### Films that contain nickel: work function and surface energy

We ran PBEsol calculations in Quantum ESPRESSO on 12 films that contain nickel, and what you see in the table are the resulting work function and surface energy.

```
crystal           crystal structure    film  work function (eV)  surface energy (J/m²)
NiRu2(11-20)                  P-3m1   5.3 Å               4.620                    3.0
NiPtMo(100)                    Imm2   6.7 Å               4.814                    2.9
ZrNi(001)                      Cmcm   6.0 Å               3.910                    2.1
Al5CoNi2Rh2(100)               C2/m  17.6 Å               4.406                    2.0
NiCu5(110)                   P4/mmm   7.1 Å               4.768                    2.0
NiPdSi2(010)                 Pmn2_1   5.4 Å               4.964                    1.9
CoNi2Si6(11-20)               P-3m1   5.6 Å               5.000                    1.7
Al4Ni3Pt(110)                P4/mmm  10.2 Å               4.873                    1.6
Al6Ni(11-20)                   R-3m   5.6 Å               4.240                    1.3
Ni3Se4(001)                    C2/m  10.5 Å               5.181                    1.0
LaMg2Ni(001)                   Cmcm  12.4 Å               3.289                    1.0
NiGe(11-20)                    R-3m   8.4 Å               4.652                    1.0
```

If you try to match work function against surface energy, nothing systematic comes out here. For NiRu2(11-20) and NiGe(11-20) the work function hardly differs (4.620 eV and 4.652 eV), while the surface energy clearly does (3.0 J/m² and 1.0 J/m²). Among these crystals, Ni3Se4(001) has the largest work function, 5.181 eV, while LaMg2Ni(001) has the smallest, 3.289 eV.